We calculated the volume per atom, formation energy and density of 16 crystals of space group Cm. The method was PBE. The calculations ran in VASP. The mean atomic mass is not a result of the calculations. It follows from the formula. Keep in mind that some of these crystals exist only on paper. The calculations do not show which of them can be made.

```
crystal,volume per atom (Å³),formation energy (eV/atom),density (g/cm³),mean atomic mass (u)
Si2GeC,15.4,0.19,3.79,35
Al3Ga2As3N2,17.5,-0.43,4.48,47
Zn2Hg3Te4Se,32.4,-0.29,6.77,132
In2GeSnO7,14.4,-1.56,5.60,48
ZnIn4SiN6,14.0,-0.14,6.28,53
Ga6Sb5As,28.9,-0.18,5.27,92
Mg2SiSnO6,11.2,-2.24,4.34,29
Fe4Ni3PdB8,8.2,-0.28,7.46,37
LaNb2AlO8,14.9,-2.85,4.47,40
HfSi2Ge2C,18.2,0.16,5.97,65
HfTi5CN5,10.1,-1.61,6.85,42
Nb2SbPS2,19.4,-0.67,5.73,67
Ti2Pt2SeS7,20.1,-0.77,5.43,66
ZnSn2O3,17.1,-1.22,5.67,58
Na3LiTa2Nb2O12,16.4,-2.48,4.13,41
NbVMoO6,12.1,-2.23,5.13,37
```

The mean atomic mass and the volume per atom tend to rise together. There may be exceptions. An exception is HfTi5CN5. Its mean atomic mass of 42 u is higher than the 35 u of Si2GeC. Its volume per atom of 10.1 Å³ is smaller than the 15.4 Å³ of Si2GeC. The volume per atom ranges from 8.2 Å³ for Fe4Ni3PdB8 to 32.4 Å³ for Zn2Hg3Te4Se.